## Data set of crystals of space group P3m1: minimum optical phonon frequency and Poisson's ratio

For 17 crystals of space group P3m1 we calculated the minimum optical phonon frequency and Poisson's ratio with PBEsol, using the unnamed plane-wave code, and collected the results in the table below.

| crystal | min. optical phonon at Γ (cm⁻¹) | Poisson's ratio |
|---|---|---|
| WSiN2 | 192.3 | 0.317 |
| HfMnN2 | 182.8 | 0.343 |
| ZrTiVN3 | 165.9 | 0.253 |
| NbAlPC | 156.7 | 0.343 |
| ZrWSi | 132.1 | 0.393 |
| Ta2WCN2 | 130.5 | 0.219 |
| MnFeNi | 124.0 | 0.279 |
| AlNiRh | 105.7 | 0.302 |
| In2Ni2Au | 87.4 | 0.347 |
| HfMo2SiC4 | 77.8 | 0.384 |
| Al3GaP2N2 | 73.2 | 0.304 |
| Y3ScIn4B4N12 | 65.7 | 0.263 |
| MgZn2O3 | 55.8 | 0.359 |
| Ga2In4As3P3 | 30.8 | 0.285 |
| AlIn5As2P4 | 26.5 | 0.286 |
| GaIn5SbP5 | 25.1 | 0.296 |
| Zn2Hg2SeS3 | 22.3 | 0.349 |

Of the crystals listed, ZrWSi has the highest Poisson's ratio (0.393) and Ta2WCN2 the lowest (0.219). Within this set, there is no clear link between minimum optical phonon frequency and Poisson's ratio.